**Computed band gaps for crystals of space group C2/m that contain oxygen**

For 9 crystals of space group C2/m that contain oxygen, the band gaps have been calculated with r2SCAN, using VASP. The results are collected in the table below. All calculations start from structures that had previously been relaxed with PBEsol. The mean atomic mass is included for reference. It is obtained from the formula and does not depend on the calculations.

| crystal | band gap (eV) | mean atomic mass (u) |
|---|---|---|
| Hf5As5O2 | 0.000 | 108.3 |
| Hf5P5O2 | 0.000 | 89.9 |
| Hf5N5O2 | 0.000 | 82.9 |
| Ba2TaBiO6 | 2.750 | 76.1 |
| TaNO | 2.627 | 70.3 |
| ScAlBi2O6 | 2.008 | 58.6 |
| CdSnO3 | 1.048 | 55.8 |
| WGe2O5 | 2.928 | 51.1 |
| Ga4GeO8 | 2.951 | 36.9 |

The table shows a tendency for the band gap to decrease as the mean atomic mass increases, though not without exceptions. One departure from the trend concerns Ba2TaBiO6 and CdSnO3. With a mean atomic mass of 76.1 u, Ba2TaBiO6 lies above CdSnO3 at 55.8 u, but its band gap, 2.750 eV, is larger than that of CdSnO3, 1.048 eV. For the 3 entries that contain hafnium, the mean band gap amounts to 0.000 eV, as against 2.385 eV for the remainder.